# Calculated maximum gap near the Fermi level and change in volume per atom of point defects in crystals that contain aluminium

The table lists 11 point defects in crystals that contain aluminium with their maximum gap near the Fermi level and change in volume per atom. All values were calculated with PBE in VASP.

```
crystal,crystal structure,defect,max. gap near the Fermi level (eV),change in volume (%)
Al2O3,R3m,"Si-doped, cell of 35 atoms",3.7,0.70
AlB4N5,R3m,6.25% Si,2.5,2.57
Al5GaN6,Cm,16.7% O,2.4,2.66
Al2GaInO6,R3,8.33% N,1.5,1.08
Ba2TaAlO6,P4/mmm,"Sn-doped, cell of 40 atoms",1.4,1.86
Al3AsP2,C222,12.5% Se,1.2,0.65
Sc4Al2InN7,R3m,4.76% O,0.9,-0.21
Al2Ga2Se3S3,P1,11.1% Cl,0.9,3.41
Al3InAs4,P-43m,"Sn-doped, cell of 32 atoms",0.6,1.79
Al7GaAs4P4,Pmm2,25% Ge,0.6,0.56
Sc3Al2N5,R-3m,25% Mg,0.4,2.34
```

The change in volume per atom is largest for Al2Ga2Se3S3 with 11.1% Cl (3.41 %) and smallest for Sc4Al2InN7 with 4.76% O (-0.21 %). In this table, the change in volume per atom and the maximum gap near the Fermi level show no clear relation. The mean change in volume per atom is 0.89 % for the 3 crystals that contain indium, and 1.84 % for the rest.